For 9 films that contain sulfur, the mean nearest-neighbour distance and surface energy given below were calculated with SevenNet-l3i5+D3(BJ) in SevenNet.

```
crystal          crystal structure    film  mean nearest-neighbour distance (Å)  surface energy (J/m²)
Zn5TeSe2S2(100)              I-4m2   8.1 Å                                2.374                  0.567
La2SO2(10-11)                P-3m1  12.4 Å                                2.489                  0.812
Mg5TeSe3S(100)                Imm2   6.4 Å                                2.508                  0.667
Mg3Se2S(100)                 I-4m2   6.2 Å                                2.455                  0.749
KBiS2(11-20)                  R-3m   8.2 Å                                2.729                  0.465
Mg5TeS4(100)                 I-4m2   6.2 Å                                2.430                  0.729
Mg2SeS(11-20)                  R3m   6.2 Å                                2.414                  0.762
Zn4Se3S(11-20)                 R3m   5.9 Å                                2.366                  0.642
CdS(10-10)                wurtzite   7.2 Å                                2.474                  0.481
```

No consistent trend links the surface energy to the mean nearest-neighbour distance here. La2SO2(10-11) has the highest surface energy in the table, at 0.812 J/m², and KBiS2(11-20) the lowest, at 0.465 J/m².